Calculated electron affinity, band gap and ionisation energy of films that contain calcium

The table below lists the electron affinity, band gap and ionisation energy of 6 films that contain calcium. All values were calculated with LDA using CP2K 2026.2. The crystal structures were relaxed beforehand with r2SCAN, a different method from the one used for these values.

```
crystal	crystal structure	film	electron affinity (eV)	band gap (eV)	ionisation energy (eV)
CsCaBr3(10-10)	P6_3/mmc	6.7 Å	2.1	4.296	6.397
CaSe(001)	rock salt	5.9 Å	2.9	2.352	5.210
CaZrNi2Sb2(11-20)	R3m	4.3 Å	3.3	0.414	3.737
CaZn2Sb2(10-11)	P-3m1	6.8 Å	3.9	0.515	4.397
CaMoO4(001)	I4_1/a	5.7 Å	4.1	3.540	7.663
CaTiO3(001)	Pnma	8.0 Å	4.3	2.109	6.415
```

Crystals with a larger band gap tend to have a higher ionisation energy as well. An exception is CsCaBr3(10-10). Its band gap (4.296 eV) is larger than that of CaMoO4(001) (3.540 eV), while its ionisation energy (6.397 eV) is lower than that of CaMoO4(001) (7.663 eV). Among the crystals in the table, CsCaBr3(10-10) has the largest band gap (4.296 eV), and CaZrNi2Sb2(11-20) has the smallest band gap (0.414 eV).